Table of maximum atomic spin moment and maximum gap near the Fermi level for point defects in crystals that contain nitrogen

For 8 point defects in crystals that contain nitrogen we calculated maximum atomic spin moment and maximum gap near the Fermi level with AM05, using SIESTA, and collected the results in the table. Structural relaxation was done beforehand, with PBE.

| crystal | crystal structure | defect | max. spin moment of an atom (μB) | max. gap near the Fermi level (eV) |
|---|---|---|---|---|
| Ge5SnN8 | Pm | Ge vacancy (site 1 of 5), cell of 27 atoms | 0.96 | 0.636 |
| ZnAl6SiN8 | Pm | Al vacancy (site 1 of 4), cell of 31 atoms | 0.77 | 3.024 |
| SiGe5N8 | I-4 | Ge vacancy (site 1 of 2), cell of 27 atoms | 0.67 | 1.286 |
| Al5GaN6 | P31m | 16.7% C | 0.48 | 3.052 |
| Si3N4 | P31c | Se-doped, cell of 28 atoms | 0.34 | 2.685 |
| Li16Nb2N8O | R-3 | Li vacancy (next to 5 Li and 4 N), cell of 26 atoms | 0.23 | 3.334 |
| Sc3Al2N5 | R-3m | Sc vacancy (site 2 of 2), cell of 39 atoms | 0.20 | 0.720 |
| Ge3N4 | I-43d | N vacancy, cell of 27 atoms | 0.14 | 0.744 |

For these crystals, the maximum gap near the Fermi level and the maximum atomic spin moment show no evident connection. No crystal here exceeds the maximum atomic spin moment of the Ge vacancy in Ge5SnN8, which is 0.96 μB, and none falls below that of the N vacancy in Ge3N4, which is 0.14 μB.